Below are 14 crystals of three elements. For each, the minimum optical phonon frequency, elastic constant C12 and Young's modulus are given. The values come from PBE calculations in VASP.

| crystal | min. optical phonon at Γ (cm⁻¹) | C12 (GPa) | Young's modulus (GPa) |
|---|---|---|---|
| Na3LiI4 (P-43m) | 26 | 11 | 6.72 |
| RbHgCl3 (cubic perovskite) | 23 | 20 | 25.54 |
| NaCuI2 (P4/mmm) | -80 | 18 | 29.03 |
| Hg4Te3Se (P-43m) | 13 | 31 | 33.30 |
| AlGa4Sb5 (I-4m2) | 39 | 16 | 70.95 |
| Al3Sb2P (I-4m2) | 62 | 24 | 83.24 |
| AlInS3 (R32) | 82 | 70 | 88.85 |
| HfNiF6 (Fm-3m) | -25 | 29 | 95.46 |
| Ga2InP3 (P3m1) | 57 | 40 | 104.84 |
| Mg4Se3S (Pm-3m) | 81 | 36 | 107.15 |
| Zn2In2O5 (P6_3/mmc) | 33 | 135 | 117.13 |
| Ga2CS (R3m) | 101 | 53 | 121.86 |
| B2TeS2 (I4_1md) | 90 | 19 | 138.98 |
| Sc2CdO4 (spinel) | 121 | 115 | 149.69 |

Of all entries, Sc2CdO4 has the highest Young's modulus: 149.69 GPa. At the other end is Na3LiI4, with 6.72 GPa. There is a positive tendency. Where the Young's modulus is higher, the minimum optical phonon frequency is mostly higher too. Not every pair fits. For Zn2In2O5 the Young's modulus is 117.13 GPa and the minimum optical phonon frequency is 33 cm⁻¹. For AlInS3 they are 88.85 GPa and 82 cm⁻¹. The minimum optical phonon frequency of Zn2In2O5 is lower, although its Young's modulus is higher. Likewise, the Young's modulus of HfNiF6, 95.46 GPa, is higher than that of Na3LiI4, 6.72 GPa. The minimum optical phonon frequency of HfNiF6 is lower, however: -25 cm⁻¹ compared with 26 cm⁻¹. In this table a negative frequency stands for an imaginary one. An imaginary frequency means the structure is not stable in this form.